Each row is one of 13 point defects in crystals that contain silicon. The columns give the outward shift of the neighbours, maximum shift of a host atom and defect formation energy. These were calculated in MACE 0.3.16 with MACE-MPA-0.

```json
[
  {"crystal": "Hf3Si3N8", "crystal structure": "R3", "defect": "Si-on-Hf antisite, cell of 28 atoms", "mean outward shift of neighbours (Å)": -0.22, "max. shift of a host atom (Å)": 0.4, "defect formation energy (eV)": 2.20},
  {"crystal": "Si3Ge5", "crystal structure": "P3m1", "defect": "Si vacancy (site 1 of 3), cell of 31 atoms", "mean outward shift of neighbours (Å)": -0.25, "max. shift of a host atom (Å)": 0.4, "defect formation energy (eV)": 1.88},
  {"crystal": "Zn4SiGeO8", "crystal structure": "I-4", "defect": "O vacancy (next to 1 Si), cell of 27 atoms", "mean outward shift of neighbours (Å)": -0.13, "max. shift of a host atom (Å)": 0.4, "defect formation energy (eV)": 5.51},
  {"crystal": "SiGe3", "crystal structure": "P3m1", "defect": "Ge vacancy (site 5 of 6), cell of 31 atoms", "mean outward shift of neighbours (Å)": -0.29, "max. shift of a host atom (Å)": 0.3, "defect formation energy (eV)": 1.80},
  {"crystal": "SiGeSn", "crystal structure": "P3m1", "defect": "Sn-on-Si antisite (next to 4 Sn), cell of 24 atoms", "mean outward shift of neighbours (Å)": 0.16, "max. shift of a host atom (Å)": 0.2, "defect formation energy (eV)": 0.12},
  {"crystal": "Si2Sn", "crystal structure": "P3m1", "defect": "Sn-on-Si antisite (next to 1 Si and 3 Sn), cell of 24 atoms", "mean outward shift of neighbours (Å)": 0.16, "max. shift of a host atom (Å)": 0.2, "defect formation energy (eV)": -0.11},
  {"crystal": "WSiGe", "crystal structure": "Cmmm", "defect": "Ge vacancy, cell of 35 atoms", "mean outward shift of neighbours (Å)": -0.05, "max. shift of a host atom (Å)": 0.2, "defect formation energy (eV)": 0.98},
  {"crystal": "Si3GeO8", "crystal structure": "C2", "defect": "Ge-on-Si antisite (site 1 of 2), cell of 24 atoms", "mean outward shift of neighbours (Å)": 0.13, "max. shift of a host atom (Å)": 0.2, "defect formation energy (eV)": 3.60},
  {"crystal": "Ge2SiN4", "crystal structure": "P2_1/m", "defect": "Ge vacancy (site 1 of 2), cell of 27 atoms", "mean outward shift of neighbours (Å)": 0.01, "max. shift of a host atom (Å)": 0.2, "defect formation energy (eV)": 9.04},
  {"crystal": "SiGe3O8", "crystal structure": "C2/m", "defect": "Ge vacancy (site 2 of 2), cell of 35 atoms", "mean outward shift of neighbours (Å)": 0.09, "max. shift of a host atom (Å)": 0.1, "defect formation energy (eV)": 10.46},
  {"crystal": "Si5GeSn2", "crystal structure": "R3m", "defect": "Si-on-Ge antisite, cell of 32 atoms", "mean outward shift of neighbours (Å)": -0.03, "max. shift of a host atom (Å)": 0.0, "defect formation energy (eV)": 0.04},
  {"crystal": "Si5Ge", "crystal structure": "P2/m", "defect": "Si-on-Ge antisite, cell of 24 atoms", "mean outward shift of neighbours (Å)": -0.03, "max. shift of a host atom (Å)": 0.0, "defect formation energy (eV)": 0.00},
  {"crystal": "Hf2SiSnO8", "crystal structure": "Immm", "defect": "Sn-on-Hf antisite, cell of 36 atoms", "mean outward shift of neighbours (Å)": 0.01, "max. shift of a host atom (Å)": 0.0, "defect formation energy (eV)": 5.65}
]
```

In this table, the maximum shift of a host atom does not follow the defect formation energy in any clear way. The defect formation energy is highest for the Ge vacancy in SiGe3O8 (10.46 eV) and lowest for the Sn-on-Si antisite in Si2Sn (−0.11 eV).